Below are 17 crystals that contain zinc with their elastic constant C44, elastic constant C12 and elastic constant C13. The values come from calculations with PET-MAD-S 1.6, run in UPET 0.3.1.

| crystal | structure | C44 (GPa) | C12 (GPa) | C13 (GPa) |
|---|---|---|---|---|
| Cu2ZnSnS4 | I-42m | 41.52 | 63.5 | 60.68 |
| NbZn2BAs4 | I-4 | 33.38 | 60.4 | 65.69 |
| ZnSnSeS | P4/mmm | 20.94 | 59.3 | 33.04 |
| HfZnP2 | R3m | 9.16 | 56.4 | 48.27 |
| Zn3CdS4 | P3m1 | 21.75 | 52.5 | 44.46 |
| Zn5Hg3SeS7 | P3m1 | 19.61 | 48.8 | 44.02 |
| Mg3Zn3Se2S4 | R3 | 19.78 | 47.0 | 39.57 |
| Zn3Cd5SeS7 | R3m | 16.70 | 46.6 | 43.11 |
| ZnBeSn2As4 | I-4 | 49.03 | 42.5 | 43.97 |
| Zn3CdSe4 | P3m1 | 20.14 | 40.8 | 34.51 |
| Zn2AsI | R-3m | 8.51 | 40.8 | 22.45 |
| Zn5HgTe5Se | P3m1 | 18.95 | 32.6 | 26.84 |
| Zn3CdTe4 | P3m1 | 16.90 | 31.3 | 25.40 |
| Zn3Hg3Te4Se2 | P3m1 | 16.61 | 30.3 | 30.77 |
| Zn3Cd3Te4Se2 | P3m1 | 14.33 | 29.7 | 29.43 |
| HgZnTe2 | R3m | 16.07 | 29.3 | 27.51 |
| K2CaZnF6 | P4/mmm | 20.60 | 28.1 | 31.45 |

The elastic constant C12 ranges from 28.1 GPa for K2CaZnF6 to 63.5 GPa for Cu2ZnSnS4. Crystals with a higher elastic constant C13 mostly have a higher elastic constant C12 too. Compare K2CaZnF6 and Zn2AsI. The elastic constant C13 is higher for K2CaZnF6 (31.45 GPa) than for Zn2AsI (22.45 GPa). The elastic constant C12 is lower for K2CaZnF6 (28.1 GPa) than for Zn2AsI (40.8 GPa). ZnBeSn2As4 and ZnSnSeS break the tendency too. ZnBeSn2As4 has the higher elastic constant C13, 43.97 GPa against 33.04 GPa. Yet its elastic constant C12 is lower: 42.5 GPa against 59.3 GPa. Crystals that contain tellurium, 5 of them, have a mean elastic constant C12 of 30.6 GPa. The remaining ones have a mean of 48.9 GPa. Going down the group in Zn3CdS4 52.5 GPa, Zn3CdSe4 40.8 GPa, Zn3CdTe4 31.3 GPa, the elastic constant C12 falls at each step. Whether every crystal here can be made is not shown by such calculations. Some exist only on paper.